Densities for crystals that contain molybdenum

Calculated values of densities for 12 crystals that contain molybdenum follow. Method: PBE+D3(BJ). Program: VASP. The mean atomic mass is not calculated but follows from the formula.

| crystal | structure | density (g/cm³) | mean atomic mass (u) |
|---|---|---|---|
| W2Mo2Te5Se3 | Pm | 8.62 | 119.5 |
| Mo2Te3Se | Pm | 7.80 | 108.9 |
| TaMo2SnSe8 | P-6m2 | 7.27 | 93.6 |
| Nb2Mo2TeSe7 | P3m1 | 6.99 | 88.2 |
| Nb2Mo2TeSe7 | Pm | 6.98 | 88.2 |
| Ta2WMoS8 | Cm | 6.88 | 74.8 |
| ReWMo2S8 | Pm | 6.64 | 68.2 |
| NbReWMoS8 | Pmm2 | 6.56 | 67.9 |
| WMoS4 | Pmmn | 6.51 | 68.0 |
| TaMoSn2S8 | Pmm2 | 5.19 | 64.2 |
| NbMo2S6 | Cm | 5.08 | 53.0 |
| MoO3 | Ama2 | 3.85 | 36.0 |

Density and mean atomic mass tend to rise together: a higher density mostly means a higher mean atomic mass. The tendency fails for NbReWMoS8 compared with WMoS4: density 6.56 g/cm³ against 6.51 g/cm³, yet mean atomic mass 67.9 u against 68.0 u, so its mean atomic mass is lower despite its higher density. The highest density belongs to W2Mo2Te5Se3 (8.62 g/cm³), the lowest density to MoO3 (3.85 g/cm³). Mean density: 7.53 g/cm³ for the 5 crystals that contain selenium, 5.82 g/cm³ for the rest.